Crystals of space group P4/mmm that contain nitrogen: computed band gap and lattice parameter c

The band gap and lattice parameter c of 8 crystals of space group P4/mmm that contain nitrogen, calculated at the r2SCAN+rVV10 level with VASP 6.6.1, are listed in the table.

\begin{tabular}{lrr}
\hline
crystal & band gap (eV) & c (Å) \\
\hline
LaMgNO & 0.578 & 4.6696 \\
YMgNO & 1.517 & 4.5085 \\
MgScNO & 1.255 & 4.3608 \\
ZrHfN2 & 0.000 & 4.5462 \\
HfGeN2 & 0.000 & 4.5682 \\
LaInN2 & 0.000 & 4.9689 \\
ScInN2 & 1.015 & 4.6119 \\
InAlN2 & 1.893 & 4.4046 \\
\hline
\end{tabular}

The lattice parameters c range from 4.3608 Å for MgScNO to 4.9689 Å for LaInN2. Crystals with a larger band gap tend to show a smaller lattice parameter c. An exception is provided by LaMgNO and ZrHfN2: LaMgNO has the larger band gap (0.578 eV against 0.000 eV), yet its lattice parameter c is larger (4.6696 Å against 4.5462 Å).